# Net spin moment per atom and density of states near the Fermi level across films that contain silicon

The table lists 9 films that contain silicon with their net spin moment per atom and density of states near the Fermi level. I calculated all values with PBEsol in FLEUR.

```json
[
  {"crystal": "Fe5Si2Ge3(10-10)", "crystal structure": "–", "film": "7 Å, Si at the surface", "net moment per atom (μB)": 0.7, "DOS within 0.2 eV of the Fermi level (states/eV per atom)": 0.808},
  {"crystal": "VSi2(0001)", "crystal structure": "–", "film": "8 Å, V at the surface", "net moment per atom (μB)": 0.2, "DOS within 0.2 eV of the Fermi level (states/eV per atom)": 0.732},
  {"crystal": "VNi2Si3(111)", "crystal structure": "–", "film": "12 Å, V at the surface", "net moment per atom (μB)": 0.2, "DOS within 0.2 eV of the Fermi level (states/eV per atom)": 0.632},
  {"crystal": "Fe2Pt3Si(110)", "crystal structure": "–", "film": "11 Å, Si at the surface", "net moment per atom (μB)": 1.0, "DOS within 0.2 eV of the Fermi level (states/eV per atom)": 0.569},
  {"crystal": "V2Ni3Si4(111)", "crystal structure": "–", "film": "9 Å, V at the surface", "net moment per atom (μB)": 0.3, "DOS within 0.2 eV of the Fermi level (states/eV per atom)": 0.706},
  {"crystal": "GaNi6Si(111)", "crystal structure": "–", "film": "8 Å, Si at the surface", "net moment per atom (μB)": 0.1, "DOS within 0.2 eV of the Fermi level (states/eV per atom)": 1.052},
  {"crystal": "CoSi(110)", "crystal structure": "CsCl type", "film": "11.7 Å", "net moment per atom (μB)": 0.2, "DOS within 0.2 eV of the Fermi level (states/eV per atom)": 0.626},
  {"crystal": "LaMn2Si2(101)", "crystal structure": "I4/mmm", "film": "11.1 Å", "net moment per atom (μB)": 0.8, "DOS within 0.2 eV of the Fermi level (states/eV per atom)": 0.797},
  {"crystal": "CoSi2(110)", "crystal structure": "P4/mmm", "film": "3.8 Å", "net moment per atom (μB)": 0.0, "DOS within 0.2 eV of the Fermi level (states/eV per atom)": 0.645}
]
```

The largest net spin moment per atom in the table belongs to Fe2Pt3Si(110), at 1.0 μB, and the smallest to CoSi2(110), at 0.0 μB. I find no clear link between the density of states near the Fermi level and the net spin moment per atom for these crystals.